## Calculated Young's modulus and elastic constant C44 of crystals that contain iridium

The following table gives the Young's modulus and elastic constant C44 of 10 crystals that contain iridium, as calculated with r2SCAN in the unnamed plane-wave code.

```
crystal   structure  Young's modulus (GPa)  C44 (GPa)
IrBi3          Im-3                 118.72         39
IrSb3          Im-3                 170.51         61
ZrIrP2       P4/nmm                 175.10         76
ZrMnIrGe      F-43m                 228.00         81
IrAs3          Im-3                 238.20         92
IrP3           Im-3                 310.76        125
Ni2Ir7        P-31m                 469.98        163
AlIr2W       P4/mmm                 450.34        206
NbIrRu2      P4/mmm                 407.88        222
NiIr3        P4/mmm                 486.92        239
```

- The Young's modulus ranged from 118.72 GPa for IrBi3 to 486.92 GPa for NiIr3.
- On the whole, the elastic constant C44 increased with the Young's modulus, so that crystals with a higher Young's modulus mostly had a higher elastic constant C44.
- A comparison of Ni2Ir7 and NbIrRu2 gave a contrary result: Ni2Ir7 had a higher Young's modulus (469.98 GPa, against 407.88 GPa for NbIrRu2), but its elastic constant C44 was lower (163 GPa, against 222 GPa).
- The series IrP3 310.76 GPa, IrAs3 238.20 GPa, IrSb3 170.51 GPa, IrBi3 118.72 GPa showed a Young's modulus that fell with each step down the group.